**Layer spacing and mean nearest-neighbour distance in a set of sheets that contain tin**

The table gives calculated layer spacing and mean nearest-neighbour distance for 13 sheets that contain tin. The calculations were done in GPAW at the PBE+D3(BJ) level.

```json
[
  {"crystal": "CuSnO2", "form": "4 layers", "layer spacing (Å)": 4.30, "mean nearest-neighbour distance (Å)": 2.03},
  {"crystal": "Sn3PbO4", "form": "2 layers", "layer spacing (Å)": 4.91, "mean nearest-neighbour distance (Å)": 2.22},
  {"crystal": "PtSnS4", "form": "2 layers", "layer spacing (Å)": 5.45, "mean nearest-neighbour distance (Å)": 2.43},
  {"crystal": "Pt2SnSe5S", "form": "2 layers", "layer spacing (Å)": 5.41, "mean nearest-neighbour distance (Å)": 2.50},
  {"crystal": "TiSnSe2S2", "form": "2 layers", "layer spacing (Å)": 5.90, "mean nearest-neighbour distance (Å)": 2.50},
  {"crystal": "PtSnSe4", "form": "2 layers", "layer spacing (Å)": 5.50, "mean nearest-neighbour distance (Å)": 2.56},
  {"crystal": "ZnSnSe2", "form": "4 layers", "layer spacing (Å)": 7.82, "mean nearest-neighbour distance (Å)": 2.56},
  {"crystal": "HfSnSeS3", "form": "2 layers", "layer spacing (Å)": 5.91, "mean nearest-neighbour distance (Å)": 2.57},
  {"crystal": "ZrSnSe2S2", "form": "2 layers", "layer spacing (Å)": 5.98, "mean nearest-neighbour distance (Å)": 2.58},
  {"crystal": "Sn2SeS3", "form": "2 layers", "layer spacing (Å)": 5.89, "mean nearest-neighbour distance (Å)": 2.60},
  {"crystal": "HfSnSe2S2", "form": "2 layers", "layer spacing (Å)": 5.98, "mean nearest-neighbour distance (Å)": 2.61},
  {"crystal": "GeSnSe4", "form": "4 layers", "layer spacing (Å)": 5.94, "mean nearest-neighbour distance (Å)": 2.62},
  {"crystal": "Sn3Se5S", "form": "2 layers", "layer spacing (Å)": 5.99, "mean nearest-neighbour distance (Å)": 2.67}
]
```

Crystals with a larger layer spacing mostly also have a larger mean nearest-neighbour distance. ZnSnSe2 and GeSnSe4 depart from this pattern. The layer spacing is larger for ZnSnSe2 (7.82 Å) than for GeSnSe4 (5.94 Å), yet the mean nearest-neighbour distance of ZnSnSe2, at 2.56 Å, is smaller than the 2.62 Å found for GeSnSe4. Likewise, for TiSnSe2S2 and PtSnSe4 the layer spacing is larger for TiSnSe2S2 (5.90 Å against 5.50 Å), but the mean nearest-neighbour distance does not go along with it: 2.50 Å for TiSnSe2S2 is smaller than 2.56 Å for PtSnSe4. The layer spacing ranges from 4.30 Å for CuSnO2 up to 7.82 Å for ZnSnSe2.